Here we turn to 13 point defects in crystals that contain germanium, whose maximum shift of a host atom and outward shift of the neighbours were calculated with LDA. All calculations were made in GPAW 26.7.0, and the table below sets out the results.

| crystal | crystal structure | defect | max. shift of a host atom (Å) | mean outward shift of neighbours (Å) |
|---|---|---|---|---|
| Si4Ge3Sn | Pmm2 | Si vacancy (site 1 of 4), cell of 31 atoms | 0.335 | -0.260 |
| Si3GeO8 | C2 | Si vacancy (site 2 of 2), cell of 23 atoms | 0.727 | -0.293 |
| GaSiGe2 | P1 | Ga vacancy (next to 3 Ga, 4 Ge and 3 Si), cell of 31 atoms | 0.228 | -0.041 |
| Ge8Sn3C | Pm | Sn vacancy (next to 2 Ge and 2 Sn), cell of 23 atoms | 2.089 | -0.600 |
| Si7Ge6C | Cm | Ge vacancy (site 2 of 6), cell of 27 atoms | 2.014 | -0.573 |
| SiGe4 | C2/m | Si vacancy, cell of 29 atoms | 0.479 | -0.354 |
| Si2Ge5C | P3m1 | C-on-Si antisite (next to 4 Ge), −0.5% biaxial strain in the (0001) plane, cell of 32 atoms | 0.356 | -0.266 |
| SiGe9 | R3m | Si-on-Ge antisite (site 2 of 9), cell of 30 atoms | 0.039 | -0.037 |
| Y2Ti2SiGe | P4mm | Ti-on-Y antisite (next to 1 Ge, 4 Si and 4 Ti), cell of 24 atoms | 0.082 | -0.040 |
| GeSn | P3m1 | Sn vacancy (site 1 of 4), cell of 31 atoms | 0.388 | -0.369 |
| Si2Ge | P3m1 | Si vacancy (site 8 of 8), cell of 47 atoms | 0.707 | -0.366 |
| WMoSi3Ge | P4mm | Si-on-Ge antisite, cell of 24 atoms | 0.027 | -0.021 |
| Ti2Pt2SiGe | P-4m2 | Pt vacancy (next to 4 Ge and 4 Ti), cell of 23 atoms | 0.255 | -0.159 |

The largest maximum shift of a host atom in the table belongs to the Sn vacancy in Ge8Sn3C (2.089 Å), the smallest to the Si-on-Ge antisite in WMoSi3Ge (0.027 Å). On the whole, the maximum shift of a host atom is smaller where the outward shift of the neighbours is larger. This is a tendency, not a strict law.

One departure from the rule is found in the Si vacancy in Si3GeO8, whose outward shift of the neighbours of -0.293 Å is larger than the -0.369 Å of the Sn vacancy in GeSn, while its maximum shift of a host atom of 0.727 Å is larger than the 0.388 Å of the Sn vacancy in GeSn. Averaged over the 3 crystals that contain carbon, the maximum shift of a host atom comes to 1.486 Å, compared with 0.327 Å for the rest.